Here are 11 crystals of space group C2/c. For each one we give the minimum optical phonon frequency and density, calculated with PET-MAD-S 1.6 in UPET.

```
crystal   min. optical phonon at Γ (cm⁻¹)  density (g/cm³)
BaTiS4                                 50              3.1
Ge2SnO6                                87              5.0
ScAlGaN3                              148              5.3
CsReN2F2                              −90              5.5
YScGaN3                              −247              5.7
Ge3TeSe2                             −108              5.8
InAuS3                                 37              6.1
AlAgW2O8                               67              7.8
AlHgW2O8                               54              8.6
HfTaVC3                                73             11.4
HfTaWC3                              −138             14.4
```

HfTaWC3 has the highest density in the table, at 14.4 g/cm³. BaTiS4 has the lowest density, at 3.1 g/cm³. There is no clear link between the minimum optical phonon frequency and the density here. The mean density is 10.3 g/cm³ for the 3 crystals that contain tungsten. It is 6.0 g/cm³ for all the others. In the phonon table, watch for negative numbers. Each one stands for an imaginary frequency. If any appear, the structure is not stable in this form. Calculations like these do not tell us whether all of these crystals can be made. Some exist only on paper.